Listed below are 8 crystals of space group R3m that contain carbon with their Fermi velocity and density of states near the Fermi level, as calculated with r2SCAN in VASP. Before these calculations, all structures had been relaxed using PBEsol. The mean atomic mass came from the formula alone and needed no calculation.

| crystal | mean Fermi velocity (×10⁵ m/s) | mean atomic mass (u) | DOS within 0.2 eV of the Fermi level (states/eV per atom) |
|---|---|---|---|
| TiVSiC | 2.91 | 35 | 0.8 |
| TiNbCN | 6.57 | 42 | 0.3 |
| ZrVSiC | 3.77 | 46 | 0.5 |
| TiNbPC | 3.54 | 46 | 0.4 |
| SiGe2C | 8.76 | 46 | 0.3 |
| TaVCN | 4.80 | 64 | 0.4 |
| HfVSiC | 3.73 | 67 | 0.5 |
| HfTaCN | 8.05 | 96 | 0.3 |

A higher density of states near the Fermi level mostly went together with a lower Fermi velocity. An exception was ZrVSiC: its density of states near the Fermi level of 0.5 states/eV per atom was higher than the 0.4 states/eV per atom of TiNbPC, yet its Fermi velocity, 3.77 ×10⁵ m/s, was higher than that of TiNbPC, 3.54 ×10⁵ m/s. Divided into the 4 crystals that contain vanadium and the remaining ones, the table gave mean values of Fermi velocity of 3.80 ×10⁵ m/s and 6.73 ×10⁵ m/s.

Whether every one of these crystals can be made was not shown by these calculations. Some of them exist only on paper.